A table of volume per atom, band gap and formation energy for crystals of space group R-3c

Here we look at 8 crystals of space group R-3c. For each of them the table gives the volume per atom, band gap and formation energy, calculated with PBE in SIESTA 5.4.2.

| crystal | volume per atom (Å³) | band gap (eV) | formation energy (eV/atom) |
|---|---|---|---|
| Sc2O3 | 11.9 | 4.1 | -3.615 |
| Ti2O3 | 10.6 | 0.0 | -2.958 |
| ScMnO3 | 10.8 | 0.0 | -2.573 |
| Ca4PtO6 | 13.2 | 2.3 | -2.459 |
| Sr4PtO6 | 15.4 | 2.1 | -2.406 |
| Ba4PtO6 | 18.0 | 1.7 | -2.292 |
| TiBiO3 | 12.5 | 0.0 | -2.083 |
| NiAu2Sn3 | 21.6 | 0.0 | -0.069 |

Crystals with a larger volume per atom tend to have a higher formation energy as well. Sr4PtO6 and TiBiO3 are one example that goes against this tendency. Sr4PtO6 has the larger volume per atom (15.4 Å³ against 12.5 Å³), but its formation energy is lower: -2.406 eV/atom against -2.083 eV/atom. Of all the crystals listed, NiAu2Sn3 has the largest volume per atom, at 21.6 Å³. The smallest volume per atom belongs to Ti2O3, at 10.6 Å³.